Screening results: mean nearest-neighbour distance, band gap and surface energy for films with (100) faces that contain sulfur

We ran PBE calculations in Quantum ESPRESSO 7.5 for 11 films with (100) faces that contain sulfur. The table gives the resulting mean nearest-neighbour distance, band gap and surface energy for each of them.

| crystal | crystal structure | film | mean nearest-neighbour distance (Å) | band gap (eV) | surface energy (J/m²) |
|---|---|---|---|---|---|
| CoSbS(100) | Pmn2_1 | 9.1 Å | 2.27 | 0.00 | 1.029 |
| PdPtS2(100) | P2/m | 9.2 Å | 2.30 | 0.18 | 0.576 |
| Pb3SeS2(100) | Imm2 | 6.5 Å | 2.96 | 0.00 | 0.494 |
| Rb2S3(100) | Cmc2_1 | 3.8 Å | 2.52 | 1.56 | 0.218 |
| RuCS(100) | Pmn2_1 | 5.7 Å | 1.85 | 0.00 | 0.818 |
| Zn4CdS5(100) | I-4m2 | 3.9 Å | 2.29 | 2.41 | 0.304 |
| LaCuSO(100) | P4/nmm | 8.0 Å | 2.28 | 1.67 | 0.672 |
| CoMo2S4(100) | C2/m | 11.3 Å | 2.28 | 0.00 | 2.276 |
| BaS2(100) | Cmmm | 6.5 Å | 2.65 | 0.00 | 0.884 |
| MnCdS2(100) | Pmn2_1 | 8.2 Å | 2.40 | 0.85 | 0.370 |
| Cd3Se2S(100) | I-4m2 | 8.6 Å | 2.57 | 1.40 | 0.287 |

Splitting the table helps here: crystals that contain cadmium (3 of them) average 1.55 eV in band gap, the remaining ones 0.43 eV. On the whole, the surface energy and the band gap run against each other: where the surface energy is higher, the band gap tends to be smaller. Compare LaCuSO(100) with MnCdS2(100): the surface energy is higher for LaCuSO(100) (0.672 J/m² against 0.370 J/m²), while the band gap is larger (1.67 eV against 0.85 eV).